Results for films with (110) faces that contain silver: surface energy, mean nearest-neighbour distance and work function

The values of surface energy, mean nearest-neighbour distance and work function shown here for 14 films with (110) faces that contain silver were obtained from calculations with PBEsol, run in Quantum ESPRESSO 7.5.

| crystal | crystal structure | film | surface energy (J/m²) | mean nearest-neighbour distance (Å) | work function (eV) |
|---|---|---|---|---|---|
| NaAgO(110) | half-Heusler | 9.9 Å | 0.2 | 2.2430 | 3.5 |
| CoCuAg2(110) | P4mm | 3.8 Å | 1.4 | 2.4571 | 4.7 |
| AlNiCuAg(110) | P4mm | 4.1 Å | 1.5 | 2.4590 | 4.5 |
| Al2CoAg(110) | P4/mmm | 4.0 Å | 1.7 | 2.5042 | 4.6 |
| Co2AgIr(110) | Pmmm | 6.4 Å | 1.9 | 2.5045 | 5.1 |
| Ti2CuAg(110) | P4mm | 4.5 Å | 1.9 | 2.5344 | 4.3 |
| LiAg(110) | CsCl type | 13.2 Å | 0.7 | 2.6707 | 3.5 |
| Li2AgPb(110) | F-43m | 4.7 Å | 0.7 | 2.7379 | 3.8 |
| ScAg(110) | CsCl type | 4.8 Å | 1.3 | 2.7633 | 3.6 |
| TiAg(110) | P4/nmm | 8.1 Å | 1.9 | 2.7684 | 4.0 |
| ScAlAg2(110) | Heusler | 9.2 Å | 1.4 | 2.7724 | 4.1 |
| LiAg2Sn(110) | Heusler | 4.6 Å | 0.7 | 2.7774 | 4.0 |
| Ag(110) | fcc | 5.7 Å | 1.2 | 2.7859 | 4.3 |
| ZrAg(110) | P4/nmm | 9.7 Å | 1.7 | 2.8356 | 4.2 |

Crystals with a larger work function tend to have a higher surface energy as well, though not in every case. A departure from this pattern is seen for CoCuAg2(110) and TiAg(110). Their work functions are 4.7 eV and 4.0 eV, so CoCuAg2(110) has the larger work function, but the surface energies are 1.4 J/m² and 1.9 J/m², so the surface energy of CoCuAg2(110) is lower.